Single layers: minimum direct gap and effective hole mass

The table below lists the minimum direct gap and effective hole mass of 7 single layers, calculated with r2SCAN in VASP. The crystal structures were relaxed beforehand with PBE, a different method from the one used for these values.

| crystal | minimum direct gap (eV) | hole mass (mₑ) |
|---|---|---|
| ZrTiSnS6 | 1.25 | 0.30 |
| InSbSe3 | 1.45 | 0.40 |
| Ge2TeSe | 1.03 | 0.20 |
| CrCl3 | 2.65 | 3.24 |
| GeTe | 0.98 | 0.11 |
| ZrHfTiS6 | 1.41 | 0.24 |
| SrGeO2 | 3.00 | 1.63 |

As a rule, the minimum direct gap tends to be larger where the effective hole mass is larger. An example that does not fit is ZrTiSnS6, whose effective hole mass (0.30 mₑ) is larger than that of ZrHfTiS6 (0.24 mₑ), although its minimum direct gap (1.25 eV) is smaller than that of ZrHfTiS6 (1.41 eV). The largest effective hole mass belongs to CrCl3, at 3.24 mₑ. The smallest belongs to GeTe, at 0.11 mₑ.